## Table of band gap and volume per atom for crystals that contain potassium

This table gathers calculated band gap and volume per atom for 18 crystals that contain potassium. The calculations were done in GPAW with PBEsol. The mean atomic mass in the table is not a result of the calculations. It follows directly from the formula.

```json
[
  {"crystal": "KNaH2O2 (Pm)", "mean atomic mass (u)": 16, "band gap (eV)": 2.9, "volume per atom (Å³)": 13.14},
  {"crystal": "KTi2AlO6 (Pmm2)", "mean atomic mass (u)": 26, "band gap (eV)": 3.2, "volume per atom (Å³)": 13.35},
  {"crystal": "KNaNb2O6 (Pmm2)", "mean atomic mass (u)": 34, "band gap (eV)": 2.1, "volume per atom (Å³)": 12.56},
  {"crystal": "RbK3Na4S4 (P-43m)", "mean atomic mass (u)": 35, "band gap (eV)": 2.2, "volume per atom (Å³)": 28.93},
  {"crystal": "KAl2TlF8 (Cmmm)", "mean atomic mass (u)": 37, "band gap (eV)": 4.9, "volume per atom (Å³)": 13.52},
  {"crystal": "Rb2KGaF6 (Fm-3m)", "mean atomic mass (u)": 39, "band gap (eV)": 6.0, "volume per atom (Å³)": 17.14},
  {"crystal": "KFeCl3 (Pnma)", "mean atomic mass (u)": 40, "band gap (eV)": 0.0, "volume per atom (Å³)": 22.30},
  {"crystal": "KTe2O6 (Fd-3m)", "mean atomic mass (u)": 43, "band gap (eV)": 0.0, "volume per atom (Å³)": 15.44},
  {"crystal": "Rb2KTa3B2O12 (Amm2)", "mean atomic mass (u)": 48, "band gap (eV)": 2.6, "volume per atom (Å³)": 13.32},
  {"crystal": "KCu4S3 (P4/mmm)", "mean atomic mass (u)": 49, "band gap (eV)": 0.0, "volume per atom (Å³)": 16.74},
  {"crystal": "K9Te3HF2 (P-3m1)", "mean atomic mass (u)": 52, "band gap (eV)": 2.8, "volume per atom (Å³)": 28.73},
  {"crystal": "KAgCl2 (P-3m1)", "mean atomic mass (u)": 54, "band gap (eV)": 2.5, "volume per atom (Å³)": 24.44},
  {"crystal": "K5CuSe3 (P-62m)", "mean atomic mass (u)": 55, "band gap (eV)": 0.6, "volume per atom (Å³)": 34.58},
  {"crystal": "K2Na3CuSb2 (R3m)", "mean atomic mass (u)": 57, "band gap (eV)": 0.7, "volume per atom (Å³)": 29.04},
  {"crystal": "KScGa8 (C2/m)", "mean atomic mass (u)": 64, "band gap (eV)": 0.0, "volume per atom (Å³)": 19.74},
  {"crystal": "K2GeSnBr6 (Pm)", "mean atomic mass (u)": 75, "band gap (eV)": 2.2, "volume per atom (Å³)": 33.87},
  {"crystal": "K2SnBr6 (Fm-3m)", "mean atomic mass (u)": 75, "band gap (eV)": 1.0, "volume per atom (Å³)": 32.33},
  {"crystal": "KYCdAs2 (Cmc2_1)", "mean atomic mass (u)": 78, "band gap (eV)": 0.7, "volume per atom (Å³)": 25.95}
]
```

The volume per atom and the mean atomic mass mostly rise together here. The tendency does not hold everywhere. Compare RbK3Na4S4 and KCu4S3: the volume per atom is 28.93 Å³ for RbK3Na4S4 and 16.74 Å³ for KCu4S3, while the mean atomic mass is 35 u for RbK3Na4S4 and 49 u for KCu4S3, so the mean atomic mass of RbK3Na4S4 is lower. If we split the table, the 5 crystals that contain oxygen come to a mean volume per atom of 13.56 Å³, compared with 25.18 Å³ for the others. Of the crystals in the table, K5CuSe3 has the largest volume per atom, at 34.58 Å³, and KNaNb2O6 has the smallest volume per atom, at 12.56 Å³.